## Calculated elastic constant C13, elastic constant C12 and elastic constant C11 of crystals that contain titanium

Calculations with MACE-MPA-0 in MACE 0.3.16 gave the elastic constant C13, elastic constant C12 and elastic constant C11 of 16 crystals that contain titanium, which are collected in this table.

| crystal | C13 (GPa) | C12 (GPa) | C11 (GPa) |
|---|---|---|---|
| TiTaSi2 (P4/mmm) | 10 | 145.48 | 226.4 |
| NaTi2AsC (P4mm) | 24 | 73.16 | 108.8 |
| SrTiRu2Si2 (P4mm) | 49 | 71.12 | 163.7 |
| ScTi4AlN2 (P-6m2) | 65 | 73.46 | 266.6 |
| Ti6ZnAlC2 (P4/mmm) | 79 | 80.23 | 261.1 |
| Ti6AlGaC2 (P4/mmm) | 96 | 96.25 | 285.7 |
| LuTiN2 (P4/mmm) | 114 | 160.39 | 429.0 |
| Sr2TiIrO6 (P4/mmm) | 117 | 129.32 | 269.2 |
| Ti2FePt3 (R-3m) | 120 | 135.82 | 353.6 |
| YTiO3 (R-3c) | 130 | 280.20 | 226.6 |
| TiAlCuRh (P4mm) | 144 | 123.96 | 201.3 |
| Ti4CN3 (P-3m1) | 146 | 141.88 | 521.7 |
| Ti2AlN3 (P6_3mc) | 159 | 129.70 | 295.0 |
| Zr3Ti4N7 (R3m) | 178 | 154.65 | 426.8 |
| TiTa6SiC4 (P-6m2) | 195 | 189.95 | 423.1 |
| TiMo3N4 (P-6m2) | 220 | 241.41 | 595.3 |

- No crystal in the table had an elastic constant C11 above that of TiMo3N4, which was 595.3 GPa, or below that of NaTi2AsC, which was 108.8 GPa.
- In most cases, a higher elastic constant C11 went with a higher elastic constant C13.
- Ti6AlGaC2 and TiAlCuRh went against this. With an elastic constant C11 of 285.7 GPa, Ti6AlGaC2 exceeded TiAlCuRh, at 201.3 GPa, yet the elastic constant C13 of Ti6AlGaC2 was 96 GPa and thus lower than the 144 GPa of TiAlCuRh.